**Table of density and lattice parameter a for crystals of space group P-3m1 that contain tellurium**

Calculations with CHGNet 0.3.0 in the chgnet package yield the density and lattice parameter a of 6 crystals of space group P-3m1 that contain tellurium, which the table collects. Only the mean atomic mass comes from the formula. It is not an outcome of the calculations.

```
crystal	density (g/cm³)	a (Å)	mean atomic mass (u)
Pb3Te2Se	7.857	4.56	159.3
GeSn2Te3	6.209	4.44	115.5
Sn3Te2Se	6.130	4.46	115.1
MnPdTe2	7.707	4.21	104.1
CoNiTe2	8.559	3.95	93.2
MnFeTe2	7.694	4.06	91.5
```

A higher mean atomic mass is, for the most part, accompanied by a larger lattice parameter a. Compare GeSn2Te3 and Sn3Te2Se: the first has the higher mean atomic mass, 115.5 u against 115.1 u, but its lattice parameter a is smaller, 4.44 Å against 4.46 Å. The lattice parameter a ranges from 3.95 Å for CoNiTe2 to 4.56 Å for Pb3Te2Se.